The following table gives the calculated density and density of states near the Fermi level of 13 crystals of space group Pm. The calculations were carried out with PBE in VASP.

```
crystal      density (g/cm³)  DOS within 0.2 eV of the Fermi level (states/eV per atom)
Ti3NbSi4                4.81                                                      0.485
HfTi3Si2Ge2             6.72                                                      0.296
FeCo2NiB4               7.31                                                      0.314
Co3PdSi2Ge2             7.55                                                      0.422
In3CoAg2Sn2             7.95                                                      0.550
Ni2PdIrSi4              8.05                                                      0.258
NiPtRu2Si4              8.62                                                      0.269
Fe3Rh3AsP2              8.67                                                      0.689
InCuAg4Sn2              8.74                                                      0.316
CoNiIr2Si4              9.52                                                      0.305
Ni3PtSi2Pb2            10.53                                                      0.377
Ag2AuSn                11.34                                                      0.297
Pt5IrSiGe2             15.88                                                      0.436
```

For these crystals, knowledge of the density gives no clear indication of the density of states near the Fermi level. The 3 crystals that contain platinum have a mean density of 11.68 g/cm³, while the mean for the remaining crystals is 8.07 g/cm³.